Table of mean nearest-neighbour distance and density for crystals of space group Pm

For 14 crystals of space group Pm, the mean nearest-neighbour distance and density given here were calculated with PET-MAD-S 1.6, using UPET 0.3.1.

```
crystal,mean nearest-neighbour distance (Å),density (g/cm³)
Si11C5,1.886,2.675
ScAl3N4,1.904,3.328
TaSiC2,1.939,7.936
Ta2WCN2,2.076,14.253
Y3Sc6GaN10,2.203,5.048
Ni5Pt2IrSi8,2.301,8.764
Zr2CN,2.308,6.900
Ag5PS4ICl,2.369,5.230
Ge2Sn5C,2.381,5.818
Si2GeSn,2.433,4.242
AlGa2InAs4,2.473,4.980
Zr2TiPtSi4,2.511,6.643
AlGaSbAs,2.532,4.696
ZnCd3TeSe2S,2.533,5.399
```

At 2.533 Å, the mean nearest-neighbour distance of ZnCd3TeSe2S is the largest listed here. The smallest value, 1.886 Å, is that of Si11C5. The density does not follow the mean nearest-neighbour distance in any clear way here.